Crystals that contain zinc: band gaps

With HSE06 in VASP, we calculate the band gaps of 11 crystals that contain zinc and list them below. PBEsol supplies the relaxed structures on which these calculations rest. The column of mean atomic mass needs no calculation. We read it off the formula.

```
crystal       structure  band gap (eV)  mean atomic mass (u)
MgZnSiO4     I2_12_12_1          5.355                 25.97
La2MnZnO6           R-3          3.274                 49.41
MgZn2CdO4          Amm2          2.282                 41.43
La2ZnNiO6           R-3          2.263                 49.79
MgZnTeSe           Pmm2          2.230                 74.06
Zn3CdTe4          P-43m          2.013                102.37
MgZnHg2Se4         Pmm2          1.045                100.84
ZnHg5BiAsP2        Amm2          0.000                141.42
ZnWS4              P2/c          0.000                 62.91
Zn3P2             Pn-3m          0.000                 51.62
ZnCd5BiAsP2        Amm2          0.000                 97.33
```

Where the mean atomic mass is higher, the band gap tends to be smaller. Zn3CdTe4 and ZnWS4 break the tendency. The mean atomic mass is higher for Zn3CdTe4 (102.37 u, against 62.91 u), while the band gap is larger for Zn3CdTe4 (2.013 eV, against 0.000 eV). Splitting the table, we find a mean band gap of 3.293 eV among the 4 crystals that contain oxygen and 0.755 eV among the remaining ones.